# Computed band gap, density and mean nearest-neighbour distance for crystals of three elements

Below are 11 crystals of three elements with their band gap, density and mean nearest-neighbour distance. All values were calculated with r2SCAN+D3(BJ) in VASP.

\begin{tabular}{lrrrr}
\hline
crystal & structure & band gap (eV) & density (g/cm³) & mean nearest-neighbour distance (Å) \\
\hline
Ta3NbS8 & R3m & 0.0 & 6.347 & 2.462 \\
ZnSnN2 & P-6m2 & 0.0 & 6.042 & 1.981 \\
Mo2Se3S & P-6m2 & 0.4 & 6.451 & 2.495 \\
HfTiS4 & P2/m & 0.6 & 4.761 & 2.452 \\
Si2GeC & I-42d & 0.7 & 3.956 & 2.043 \\
ZrHf3Se8 & C2/m & 0.7 & 6.913 & 2.664 \\
Sb4Se3S3 & P2\_1/m & 1.0 & 5.221 & 2.564 \\
Mg2AsCl & P3m1 & 1.9 & 2.934 & 2.513 \\
Ba4TeS3 & Pm-3m & 2.3 & 4.510 & 3.289 \\
Cd2I3Cl & R-3m & 2.4 & 5.217 & 2.871 \\
Mg6Te5Se & P31m & 3.1 & 3.759 & 2.689 \\
\hline
\end{tabular}

On the whole, crystals with a larger mean nearest-neighbour distance also have a larger band gap, though not without exceptions. Take Mo2Se3S and Si2GeC, which do not fit: the mean nearest-neighbour distance of Mo2Se3S is larger (2.495 Å, against 2.043 Å for Si2GeC), whilst its band gap is smaller (0.4 eV, against 0.7 eV). Comparing ZrHf3Se8 with Mg2AsCl turns up another exception. The mean nearest-neighbour distance of ZrHf3Se8 is larger at 2.664 Å, against 2.513 Å for Mg2AsCl, whereas its band gap is smaller, at 0.7 eV against 1.9 eV. With a mean nearest-neighbour distance of 2.664 Å, ZrHf3Se8 is very close to Mg6Te5Se at 2.689 Å. Their band gap is another matter, at 0.7 eV and 3.1 eV respectively.